Calculated values of work function and density of states near the Fermi level for films that contain cobalt

The table below lists the work function and density of states near the Fermi level of 8 films that contain cobalt. All values were calculated with PW91 in SIESTA 5.4.2. Before these calculations, the structures were relaxed with PBEsol.

```
crystal	crystal structure	film	work function (eV)	DOS within 0.2 eV of the Fermi level (states/eV per atom)
Fe2CoRh(110)	P4/mmm	8.2 Å	4.567	0.7
CoCuAg2(010)	C2/m	4.0 Å	4.162	0.8
CoNiB2(100)	C2/m	7.2 Å	4.778	0.6
Sc3CoC4(100)	Immm	5.1 Å	3.368	0.9
Al5CoNi2Rh2(100)	C2/m	17.6 Å	4.119	0.5
Fe3Co(110)	P4/mmm	5.9 Å	4.598	0.9
Al2CoRu(110)	P4/mmm	4.1 Å	4.546	1.4
CaZrCo4Si4(010)	C2/m	7.6 Å	3.973	0.7
```

The work function does not follow the density of states near the Fermi level in any evident way. The density of states near the Fermi level is highest for Al2CoRu(110) (1.4 states/eV per atom). It is lowest for Al5CoNi2Rh2(100) (0.5 states/eV per atom).